Calculated formation energy, mean nearest-neighbour distance and density for crystals of space group P3m1

VASP was used with PBEsol to calculate formation energy, mean nearest-neighbour distance and density. The calculations cover 6 crystals of space group P3m1. The table below gives the results. The chemical formula alone gives the mean atomic mass. It is listed for reference, not as a calculated result.

| crystal | formation energy (eV/atom) | mean nearest-neighbour distance (Å) | density (g/cm³) | mean atomic mass (u) |
|---|---|---|---|---|
| Al3CuPt4 | −0.5649 | 2.546 | 13.278 | 115.6 |
| NiPd2IrSi2 | −0.5340 | 2.389 | 10.447 | 86.7 |
| CeLuO3 | −3.5041 | 2.245 | 8.886 | 72.6 |
| In4AsN3 | 0.0736 | 2.218 | 6.609 | 72.0 |
| GaAs3N4 | 0.3848 | 1.944 | 4.508 | 43.8 |
| CaGeBH | −0.3600 | 1.729 | 3.965 | 31.1 |

Sorted by mean nearest-neighbour distance, the crystals stand in exactly the same order as sorted by density. There is no exception. The mean nearest-neighbour distance is largest for Al3CuPt4 (2.546 Å) and smallest for CaGeBH (1.729 Å).